Volume per atom and transverse speed of sound of crystals that contain iron

All entries are calculated values: the volume per atom and transverse speed of sound of 9 crystals that contain iron, computed with PET-OMat-S using UPET 0.3.1.

| crystal | structure | volume per atom (Å³) | transverse speed of sound (km/s) |
|---|---|---|---|
| FeNi4GeO8 | F-43m | 10.35 | 3.3 |
| ScAlFe2O6 | R3 | 10.44 | 4.5 |
| Li2FeSiO4 | I-42m | 10.68 | 4.4 |
| Mn2FeCo3P3 | Amm2 | 11.17 | 3.5 |
| Fe3Ru | Cu3Au type | 11.37 | 3.3 |
| Fe7Ni | Cmmm | 11.41 | 2.8 |
| InFe6Si | R-3m | 12.25 | 2.5 |
| FeNi2Pt | P-3m1 | 12.54 | 2.4 |
| MnFeCoPd | P4mm | 13.26 | 2.4 |

A larger volume per atom is, for most entries, accompanied by a lower transverse speed of sound. Li2FeSiO4 and FeNi4GeO8 run counter to this tendency. With 10.68 Å³, Li2FeSiO4 has a larger volume per atom than FeNi4GeO8 with 10.35 Å³, but a higher transverse speed of sound: 4.4 km/s compared with 3.3 km/s. A similar volume per atom does not imply a similar transverse speed of sound: FeNi4GeO8 and ScAlFe2O6 agree closely in volume per atom (10.35 Å³ and 10.44 Å³), yet their transverse speeds of sound are 3.3 km/s and 4.5 km/s.